Volume per atom, shear modulus and bulk modulus in a set of crystals of four elements

Below are 11 crystals of four elements. Their volume per atom, shear modulus and bulk modulus come from SevenNet-0 calculations carried out in SevenNet 0.13.0.

\begin{tabular}{lrrrr}
\hline
crystal & structure & volume per atom (Å³) & shear modulus (GPa) & bulk modulus (GPa) \\
\hline
Mg2ZnCd3O6 & Cm & 14.49 & 29.1 & 103.94 \\
Mg3MnNi8Sn4 & Pm-3m & 14.43 & 19.4 & 128.74 \\
Cs4Sn3PbF12 & Im-3m & 22.51 & 16.0 & 42.53 \\
Ga2In2SiO8 & C2/m & 12.50 & 57.8 & 152.84 \\
BaSrRu2O6 & Fm-3m & 13.04 & 52.9 & 142.30 \\
Th4Se3SO4 & I4mm & 19.04 & 45.4 & 111.77 \\
ZrTaAlC3 & C2/c & 11.51 & 137.3 & 228.95 \\
Si6GeCO16 & P-4 & 14.04 & 33.3 & 31.85 \\
Al6Ni3Rh2Ru & Pmm2 & 12.92 & 39.4 & 170.50 \\
Ti3Co3SiGe2 & P-6 & 13.55 & 49.0 & 170.07 \\
LaSc2TiO6 & P-3m1 & 13.54 & 37.1 & 140.49 \\
\hline
\end{tabular}

A larger volume per atom tends to go with a lower bulk modulus in this table. Th4Se3SO4 and Si6GeCO16 go against this tendency: Th4Se3SO4 has the larger volume per atom (19.04 Å³ against 14.04 Å³), yet its bulk modulus, 111.77 GPa, is higher than that of Si6GeCO16, 31.85 GPa. The highest bulk modulus belongs to ZrTaAlC3, at 228.95 GPa. The lowest belongs to Si6GeCO16, at 31.85 GPa.